For 14 crystals of space group P31m, the band gaps given below were obtained from LDA calculations performed with CP2K 2026.2. All structures used here were relaxed beforehand with PBEsol. The mean atomic mass is not a calculated quantity but follows directly from the chemical formula. It is well established that LDA tends to underestimate band gaps relative to measurement. These results do not imply that all of the crystals can be prepared. Calculations of this kind are silent on that question, and some of the structures are hypothetical.

```json
[
  {"crystal": "Mg3Hg3Se5S", "band gap (eV)": 0.2, "mean atomic mass (u)": 91.80},
  {"crystal": "In6PN5", "band gap (eV)": 0.0, "mean atomic mass (u)": 65.83},
  {"crystal": "Cs3As5O9", "band gap (eV)": 2.9, "mean atomic mass (u)": 53.96},
  {"crystal": "Al3GaB2As6", "band gap (eV)": 0.5, "mean atomic mass (u)": 51.82},
  {"crystal": "SiGe5Sn3C9", "band gap (eV)": 1.3, "mean atomic mass (u)": 47.53},
  {"crystal": "MgZn9Sn2O12", "band gap (eV)": 0.0, "mean atomic mass (u)": 43.42},
  {"crystal": "Mg2Zn9SnO12", "band gap (eV)": 0.4, "mean atomic mass (u)": 39.49},
  {"crystal": "K3As5O9", "band gap (eV)": 2.8, "mean atomic mass (u)": 37.41},
  {"crystal": "YSc3In2B3N9", "band gap (eV)": 1.9, "mean atomic mass (u)": 33.99},
  {"crystal": "AlIn2B3N6", "band gap (eV)": 2.1, "mean atomic mass (u)": 31.09},
  {"crystal": "Sc2Al3InN6", "band gap (eV)": 2.7, "mean atomic mass (u)": 30.81},
  {"crystal": "Al3Ga2BN6", "band gap (eV)": 3.4, "mean atomic mass (u)": 26.27},
  {"crystal": "Al5GaN6", "band gap (eV)": 3.8, "mean atomic mass (u)": 24.06},
  {"crystal": "B6PN5", "band gap (eV)": 3.5, "mean atomic mass (u)": 13.82}
]
```

The 3 crystals that contain magnesium have a mean band gap of 0.2 eV, compared with 2.3 eV for the remainder. Crystals with a higher mean atomic mass tend to have a smaller band gap. One departure from the trend involves Cs3As5O9 and Mg2Zn9SnO12: Cs3As5O9 has the higher mean atomic mass of the two (53.96 u versus 39.49 u) but the larger band gap (2.9 eV versus 0.4 eV).